Comparing distance to the site's neighbours, change in volume per atom and substitution energy in germanium-doped crystals that contain sulfur

Let me start with what is in the table: 9 germanium-doped crystals that contain sulfur and their distance to the site's neighbours, change in volume per atom and substitution energy, each value from a VASP calculation with PBE.

| crystal | crystal structure | defect | mean distance to neighbours (Å) | change in volume (%) | substitution energy (eV) |
|---|---|---|---|---|---|
| Cu2ZnSnS4 | I-4 | Ge-doped, cell of 32 atoms | 2.31 | -1.7 | 0.1 |
| FeCu2SnS4 | Fmm2 | Ge-doped, cell of 32 atoms | 2.34 | -1.6 | 0.1 |
| PdSbS | P2_13 | Ge-doped, cell of 24 atoms | 2.53 | -1.6 | 0.1 |
| Ag3AsS4 | P-43m | Ge-doped, cell of 32 atoms | 2.26 | -0.4 | -0.9 |
| Hf3As2S3 | P-62m | Ge-doped, cell of 24 atoms | 2.89 | -0.1 | 1.1 |
| Li2Mg3As2S | P4/mmm | Ge-doped, cell of 32 atoms | 2.79 | 0.5 | 1.5 |
| Cs2TiPS | Pmmm | Ge-doped, cell of 25 atoms | 2.69 | 1.0 | 0.8 |
| Lu4P2S3 | P-6m2 | Ge-doped, cell of 27 atoms | 3.12 | 1.3 | 1.1 |
| B2TeS2 | I4_1md | Ge-doped, cell of 30 atoms | 2.47 | 6.3 | 1.2 |

Broadly, crystals with a larger change in volume per atom also have a higher substitution energy, though not every pair follows this. Not every pair fits. With -0.4 %, Ge-doped Ag3AsS4 has a larger change in volume per atom than Ge-doped Cu2ZnSnS4 (-1.7 %), and still its substitution energy of -0.9 eV is lower than that of Ge-doped Cu2ZnSnS4, 0.1 eV. Of all the crystals here, Ge-doped B2TeS2 gives the largest change in volume per atom, 6.3 %, and Ge-doped Cu2ZnSnS4 the smallest change in volume per atom, -1.7 %.

Here we treat the defects as neutral, and the energies assume atoms are exchanged with the pure elements.